Gap between filled and empty levels and maximum atomic spin moment: boron vacancies

Here are 10 boron vacancies. The gap between filled and empty levels and maximum atomic spin moment in each row come from PBEsol calculations run in Quantum ESPRESSO 7.5.

| crystal | crystal structure | defect | gap between filled and empty levels (eV) | max. spin moment of an atom (μB) |
|---|---|---|---|---|
| GaPbBO4 | Pnma | B vacancy, cell of 27 atoms | 0.00 | 0.669 |
| Al2B3N5 | R3m | B vacancy (site 3 of 3), cell of 39 atoms | 0.00 | 0.205 |
| MgTiB2O6 | R-3 | B vacancy, cell of 39 atoms | 0.00 | 0.498 |
| Al3B5N8 | Cm | B vacancy (site 4 of 5), cell of 31 atoms | 0.00 | 0.190 |
| Al2GaB3N6 | P31m | B vacancy, cell of 35 atoms | 0.00 | 0.257 |
| AlB3N4 | Amm2 | B vacancy (site 1 of 2), cell of 47 atoms | 0.07 | 0.381 |
| GaBO3 | R-3c | B vacancy, cell of 39 atoms | 0.22 | 0.749 |
| Li3BN2 | I4_1/amd | B vacancy, cell of 23 atoms | 0.35 | 0.229 |
| CsBC7 | Amm2 | B vacancy, cell of 35 atoms | 0.50 | 0.208 |
| CsRbB2C14 | Imm2 | B vacancy, cell of 35 atoms | 1.03 | 0.291 |

Averaged over the 4 crystals that contain aluminium, the gap between filled and empty levels is 0.02 eV. Over the remaining ones it is 0.35 eV. The gap between filled and empty levels and the maximum atomic spin moment vary here without any clear connection.